Worked example on films that contain selenium: mean nearest-neighbour distance and band gap

Using VASP with PBEsol, the mean nearest-neighbour distance and band gap were calculated for each of 15 films that contain selenium, and the table records the results.

```
crystal            crystal structure    film  mean nearest-neighbour distance (Å)  band gap (eV)
VCrSe2(10-10)                  P-3m1   6.3 Å                               2.4523            0.0
PdSeS(001)                    P2_1/c  11.6 Å                               2.2688            0.0
AgSe(110)                zinc blende  12.4 Å                               2.5104            0.0
Pb2TeSe(11-20)                  R-3m   6.8 Å                               3.0268            0.0
PtTeSe(010)                   P2_1/m   9.8 Å                               2.4999            0.0
FeCo2Se4(001)                   C2/m   5.3 Å                               2.2341            0.0
Sn4Pb2Te3Se3(110)               P2/m  11.3 Å                               2.8744            0.2
Ge2TeSe(11-20)                   R3m   6.1 Å                               2.5652            0.5
Hg5TeSe4(100)                  I-4m2   4.4 Å                               2.6016            1.0
ZnHgSeS(11-20)                  P3m1  10.1 Å                               2.4064            1.1
Mg2SeS(100)                     Pmmn   7.5 Å                               2.4737            1.5
Rb2Se(111)              antifluorite   9.2 Å                               3.4412            1.8
Zn5Se4S(100)                   I-4m2   5.9 Å                               2.3627            1.9
Zn2TeSe(100)                  Pmn2_1   6.2 Å                               2.4444            2.2
MgZn3CdSe5(11-20)                R3m   4.1 Å                               2.4026            2.5
```

The crystals VCrSe2(10-10) and Zn2TeSe(100) had nearly the same mean nearest-neighbour distance, 2.4523 Å and 2.4444 Å, but clearly different band gaps, 0.0 eV and 2.2 eV. Comparing the columns for mean nearest-neighbour distance and band gap revealed no clear tendency in either direction. For the 4 entries that contain zinc, the mean band gap came to 1.9 eV, whereas the other entries gave 0.5 eV.